Maximum gap near the Fermi level and distance to the site's neighbours of point defects in crystals that contain cadmium

Calculations with LDA in VASP 6.6.1 gave the maximum gap near the Fermi level and distance to the site's neighbours of 10 point defects in crystals that contain cadmium shown in the table.

```
crystal   crystal structure                      defect  max. gap near the Fermi level (eV)  mean distance to neighbours (Å)
Cd3Te2Se               P31m                      25% As                                 0.2                            2.553
CdH2O2                    –                25% P, sheet                                 0.3                            1.437
Cd4Se3S                  Cm                    16.7% As                                 0.3                            2.553
Cd8Se7S                  Pm                    7.14% As                                 0.3                            2.555
Cd8Se3S5                 Pm  Ga-doped, cell of 32 atoms                                 0.5                            2.395
ZnCdSe2                P3m1  As-doped, cell of 36 atoms                                 0.6                            2.421
CdS                wurtzite                    5.56% Mn                                 0.6                            2.349
MgCdSeS                 R3m                      25% Br                                 1.4                            2.755
Al2CdTe4                I-4  Hg-doped, cell of 35 atoms                                 1.5                            2.799
BeCdSeS                 R3m   N-doped, cell of 28 atoms                                 1.7                            1.577
```

Maximum gap near the Fermi level ranges from 0.2 eV for Cd3Te2Se with 25% As to 1.7 eV for N-doped BeCdSeS. In this table, maximum gap near the Fermi level does not follow distance to the site's neighbours in any clear way.